Density, c-axis lattice thermal conductivity at 300 K, minimum optical phonon frequency and band gap of crystals that contain oxygen

We calculated the density, c-axis lattice thermal conductivity at 300 K, minimum optical phonon frequency and band gap of 6 crystals that contain oxygen with r2SCAN, using the unnamed code, and the results are collected in the following table.

| crystal | structure | density (g/cm³) | c-axis lattice thermal conductivity at 300 K (W/(m K)) | min. optical phonon at Γ (cm⁻¹) | band gap (eV) |
|---|---|---|---|---|---|
| Hf2N2O | I4/mmm | 7.70 | 20.2 | 170 | 2.3 |
| Ba3TiSn2O9 | P-3m1 | 6.83 | 6.9 | 99 | 3.3 |
| GeSnO4 | I4_1md | 6.60 | 23.9 | 131 | 1.9 |
| La2O3 | R-3 | 5.73 | 3.4 | 97 | 4.0 |
| Zr2SiGeO8 | I-4 | 5.59 | 8.9 | 169 | 4.7 |
| Al2O3 | R-3c | 3.99 | 38.2 | 306 | 7.1 |

Among the crystals considered, Al2O3 has the highest minimum optical phonon frequency (306 cm⁻¹) and La2O3 the lowest (97 cm⁻¹). There is a tendency for the minimum optical phonon frequency to increase along with the c-axis lattice thermal conductivity at 300 K: crystals with a higher c-axis lattice thermal conductivity at 300 K mostly have a higher minimum optical phonon frequency. An exception is GeSnO4: its c-axis lattice thermal conductivity at 300 K (23.9 W/(m K)) is higher than that of Hf2N2O (20.2 W/(m K)), yet its minimum optical phonon frequency (131 cm⁻¹) is lower than that of Hf2N2O (170 cm⁻¹).